Fermi velocities of crystals of space group P3m1

Calculated Fermi velocities for 7 crystals of space group P3m1 (LDA, FLEUR MaX-R8.1). These calculations use geometries relaxed earlier with PBE. The mean atomic mass is not a calculated result but follows from the formula.

```
crystal,mean Fermi velocity (×10⁵ m/s),mean atomic mass (u)
TaNbN,6.261,95.95
GaAuO2,1.298,74.67
Co2NiIr,2.390,92.19
LiAg,9.472,57.41
SiGeSn2,4.215,84.53
CoCuPd,3.045,76.30
AlCoAg,3.058,64.59
```

Sorting by Fermi velocity does not put the mean atomic mass in any recognisable order. The 3 crystals that contain cobalt have a mean Fermi velocity of 2.831 ×10⁵ m/s, the others one of 5.311 ×10⁵ m/s.